Crystals of space group P3m1 compared by density, volume per atom and formation energy

For 11 crystals of space group P3m1, the density, volume per atom and formation energy were calculated with r2SCAN, using VASP 6.6.1, and the results are collected in the following table. Of the quantities listed, only the mean atomic mass is independent of the calculations, since it is fixed by the formula.

| crystal | density (g/cm³) | volume per atom (Å³) | mean atomic mass (u) | formation energy (eV/atom) |
|---|---|---|---|---|
| CrW2MoN4 | 12.3 | 9.669 | 71.5 | -0.3945 |
| Ni7Si2Ge2 | 7.9 | 11.714 | 55.7 | -0.3181 |
| Ta2NbN3 | 10.5 | 13.043 | 82.8 | -0.9375 |
| AlCuAg | 7.4 | 14.764 | 66.1 | -0.0069 |
| ZnAg2SnH8 | 3.8 | 14.854 | 34.0 | 0.4797 |
| Pt7Si2Ge2 | 14.5 | 16.347 | 142.5 | -0.3746 |
| Ga5InSb6 | 5.5 | 29.903 | 99.5 | -0.2179 |
| Cd3HgTe2S2 | 5.9 | 30.255 | 107.1 | -0.5178 |
| Al2In4Sb5As | 5.2 | 32.088 | 99.7 | -0.2329 |
| Si3Sn4Pb9 | 7.1 | 35.549 | 151.5 | 0.2822 |
| HfSi2GeTe8 | 2.8 | 66.087 | 110.7 | 0.3038 |

As a rule, though with some exceptions, the crystals with a larger volume per atom are also those with a higher mean atomic mass. ZnAg2SnH8 departs from this trend. Its volume per atom is larger than that of CrW2MoN4 (14.854 Å³ against 9.669 Å³), yet its mean atomic mass is lower (34.0 u against 71.5 u). The volume per atom ranges from 9.669 Å³ for CrW2MoN4 to 66.087 Å³ for HfSi2GeTe8.